Calculated surface energy and work function for films that contain rhodium

Surface energy and work function of 7 films that contain rhodium, from PBEsol calculations in VASP 6.6.1.

```
crystal	crystal structure	film	surface energy (J/m²)	work function (eV)
MgRh(110)	CsCl type	6.5 Å	1.801	4.4
TiMnRhGe(110)	F-43m	6.3 Å	2.119	4.5
Rh3Te4(001)	C2/m	11.8 Å	1.162	4.8
RhW(100)	Pmma	13.2 Å	2.788	4.9
RhIr3(010)	C2/m	8.1 Å	3.231	5.0
PtRh(11-20)	R-3m	5.5 Å	2.569	5.2
Rh3W(0001)	P6_3/mmc	8.7 Å	2.801	5.4
```

RhIr3(010) has the highest surface energy (3.231 J/m²), and Rh3Te4(001) has the lowest surface energy (1.162 J/m²). Crystals with a larger work function mostly have a higher surface energy. Against the trend, Rh3Te4(001) has a larger work function than MgRh(110), 4.8 eV against 4.4 eV, while its surface energy of 1.162 J/m² is lower than the 1.801 J/m² of MgRh(110).